We computed outward shift of the neighbours and maximum shift of a host atom with PET-OMat-S in UPET 0.3.1 for 9 zirconium vacancies, and the table gives the results.

| crystal | crystal structure | defect | mean outward shift of neighbours (Å) | max. shift of a host atom (Å) |
|---|---|---|---|---|
| ZrHfO4 | Cmmm | Zr vacancy, cell of 23 atoms | 0.222 | 0.566 |
| ZrO2 | P2_1/c | Zr vacancy, cell of 23 atoms | 0.143 | 0.496 |
| Zr4O | R-3 | Zr vacancy (14-fold site), cell of 29 atoms | 0.116 | 0.164 |
| CaLi2ZrAs4 | P4mm | Zr vacancy, cell of 31 atoms | 0.024 | 0.114 |
| Zr5S8 | R-3m | Zr vacancy (site 2 of 3), cell of 25 atoms | 0.022 | 0.077 |
| ZrZn2 | cubic Laves | Zr vacancy, cell of 23 atoms | -0.008 | 0.176 |
| Zr2CuSb3 | P-4m2 | Zr vacancy, cell of 23 atoms | -0.031 | 0.278 |
| Zr3Au | Pm-3n | Zr vacancy, cell of 31 atoms | -0.036 | 0.223 |
| ZrPtSi2 | Pmma | Zr vacancy, cell of 31 atoms | -0.188 | 0.535 |

There is no obvious pattern linking the outward shift of the neighbours to the maximum shift of a host atom in these results. The maximum shift of a host atom runs from 0.077 Å for the Zr vacancy in Zr5S8 up to 0.566 Å for the Zr vacancy in ZrHfO4. Among the crystals that contain oxygen, 3 in number, the mean maximum shift of a host atom is 0.409 Å. For the other crystals it is 0.234 Å.